Crystals that contain cobalt compared by net spin moment per atom and band gap

The table lists net spin moment per atom and band gap for 8 crystals that contain cobalt, calculated with HSEsol in VASP. The geometries were taken from an earlier relaxation with PBE.

| crystal | structure | net moment per atom (μB) | band gap (eV) |
|---|---|---|---|
| ZnCo3F8 | P2/m | 0.75 | 4.4 |
| CoCO3 | R-3c | 0.00 | 4.4 |
| MnZnCo2F8 | Pm | 0.92 | 4.2 |
| MgTi2CoO6 | R3 | 0.30 | 3.7 |
| CoGeSnO4 | Pm | 0.43 | 2.3 |
| CoH4Cl2O2 | Immm | 0.33 | 4.5 |
| Mn2ZnCoF8 | P2/m | 1.08 | 4.0 |
| BaCo2Bi2O | P4/mmm | 0.68 | 0.0 |

We see no clear relation between the net spin moment per atom and the band gap here.